The table below lists the minimum direct gap and formation energy of 8 crystals of space group R3m, all calculated with PBE in GPAW 26.7.0.

| crystal | minimum direct gap (eV) | formation energy (eV/atom) |
|---|---|---|
| GeSnTeS | 0.433 | -0.24 |
| HgPbTe2 | 0.501 | -0.19 |
| CuAgIBr | 0.647 | -0.34 |
| Sn4SeS7 | 0.979 | -0.38 |
| Y2MgP2Br2 | 1.319 | -1.33 |
| ScAlP2 | 1.862 | -0.76 |
| SiGeSn2O8 | 2.225 | -1.62 |
| LiScS2 | 2.630 | -1.54 |

- A higher formation energy mostly comes with a smaller minimum direct gap in this table, though not in every case.
- Exceptions exist. For HgPbTe2, the formation energy is -0.19 eV/atom and the minimum direct gap 0.501 eV, for GeSnTeS they are -0.24 eV/atom and 0.433 eV, so the formation energy of HgPbTe2 is higher while its minimum direct gap is larger.
- At the top end of the minimum direct gap range sits LiScS2 with 2.630 eV, and at the bottom end sits GeSnTeS with 0.433 eV.